## Density, minimum direct gap and lattice parameter a of crystals with the rock-salt structure

For each of 8 crystals with the rock-salt structure, the density, minimum direct gap and lattice parameter a were calculated with r2SCAN+D4 in the unnamed plane-wave code and entered in the table below.

<table>
<tr><th>crystal</th><th>density (g/cm³)</th><th>minimum direct gap (eV)</th><th>a (Å)</th></tr>
<tr><td>GaN</td><td>7.5</td><td>3.519</td><td>4.202</td></tr>
<tr><td>AgCl</td><td>5.7</td><td>3.625</td><td>5.514</td></tr>
<tr><td>SrO</td><td>5.0</td><td>3.872</td><td>5.148</td></tr>
<tr><td>MgO</td><td>3.6</td><td>5.768</td><td>4.194</td></tr>
<tr><td>CaO</td><td>3.4</td><td>4.571</td><td>4.784</td></tr>
<tr><td>CsCl</td><td>3.3</td><td>5.545</td><td>6.979</td></tr>
<tr><td>RbCl</td><td>2.8</td><td>5.588</td><td>6.590</td></tr>
<tr><td>KCl</td><td>2.0</td><td>5.867</td><td>6.269</td></tr>
</table>

Sorting the table by density shows the minimum direct gap decreasing for the most part. MgO and CsCl do not fit the pattern. With 3.6 g/cm³, MgO has a higher density than CsCl with 3.3 g/cm³, yet the minimum direct gap of MgO (5.768 eV) is larger than that of CsCl (5.545 eV). Substituting one element down its group changes the density irregularly: MgO 3.6 g/cm³, CaO 3.4 g/cm³, SrO 5.0 g/cm³.